The table lists volume per atom, density and bulk modulus for 6 crystals that contain gallium. We compute all values with PBEsol+D3(BJ)-ATM in the unnamed code.

```
crystal             volume per atom (Å³)  density (g/cm³)  bulk modulus (GPa)
GaIn3SbP3 (R3m)                     25.4             5.15               66.90
Ga2In2SbP3 (Cmm2)                   24.0             5.04               70.02
AlGaIn2Se6 (P-6m2)                  23.6             5.62               70.03
Ga3InSbP3 (R3m)                     22.7             4.92               74.06
AlGaIn2S6 (P-6m2)                   20.2             4.27               88.20
AlGaIn2O6 (P-6m2)                   11.1             6.32              197.94
```

The bulk modulus spans from 66.90 GPa for GaIn3SbP3 to 197.94 GPa for AlGaIn2O6. The order by bulk modulus is the exact reverse of the order by volume per atom. Down one group of the periodic table the bulk modulus decreases step by step: AlGaIn2O6 197.94 GPa, AlGaIn2S6 88.20 GPa, AlGaIn2Se6 70.03 GPa. We split the table: 3 crystals contain phosphorus and average 70.33 GPa for the bulk modulus, the remaining ones 118.72 GPa.